This table holds Young's modulus, Poisson's ratio and elastic constant C13 of 12 crystals that contain silver, each computed with MACE-MPA-0 using MACE.

| crystal | structure | Young's modulus (GPa) | Poisson's ratio | C13 (GPa) |
|---|---|---|---|---|
| Ca2AlAgTe4 | I-42m | 19.2 | 0.40 | 29.2 |
| Zn2GaAgTe4 | I-42m | 44.7 | 0.32 | 34.0 |
| AlAgSiS4 | I-4 | 46.5 | 0.31 | 35.8 |
| In3Ag2 | P-3m1 | 16.0 | 0.44 | 38.5 |
| Co2Ag3 | R-3m | 109.4 | 0.34 | 61.9 |
| In2Co3Cu3Ag3Pd | P3m1 | 76.5 | 0.36 | 63.4 |
| AlCuAg2 | P3m1 | 85.2 | 0.34 | 66.0 |
| AlGaAg2O4 | P-6m2 | 162.3 | 0.32 | 67.0 |
| Al2NiAg | R3m | 92.6 | 0.35 | 72.6 |
| NiAg2Ru | R3m | 127.6 | 0.34 | 73.1 |
| AgRh3 | P4/mmm | 197.1 | 0.31 | 125.1 |
| TiCo2Ag | P4/mmm | 197.2 | 0.31 | 161.2 |

Where the Young's modulus is higher, the elastic constant C13 is higher in most cases. The comparison between Zn2GaAgTe4 and In3Ag2 breaks the pattern. The Young's modulus is 44.7 GPa for Zn2GaAgTe4 and 16.0 GPa for In3Ag2, but the elastic constant C13 of Zn2GaAgTe4, 34.0 GPa, is lower than the 38.5 GPa found for In3Ag2.